# Fermi velocity and formation energy of crystals that contain arsenic

Below are Fermi velocity and formation energy of 6 crystals that contain arsenic. All values come from PBEsol calculations in VASP.

| crystal | structure | mean Fermi velocity (×10⁵ m/s) | formation energy (eV/atom) |
|---|---|---|---|
| InAs | P4/mmm | 10.951 | 0.150 |
| Ce2AsP | R-3m | 1.055 | -1.403 |
| AuSbAsBr | R3m | 5.314 | -0.038 |
| VMnSbAs | P3m1 | 2.131 | -0.152 |
| Hg2AsI | P3m1 | 6.654 | -0.039 |
| AlGaSbAs | C2/m | 10.840 | -0.002 |

The formation energy ranges from -1.403 eV/atom for Ce2AsP to 0.150 eV/atom for InAs. In most cases, the Fermi velocity increases as the formation energy does. One exception is AuSbAsBr compared with Hg2AsI: its formation energy is higher (-0.038 eV/atom against -0.039 eV/atom), but its Fermi velocity is lower (5.314 ×10⁵ m/s against 6.654 ×10⁵ m/s).

Not all of these crystals are necessarily possible to make. Calculations like these do not decide this, and some exist only on paper.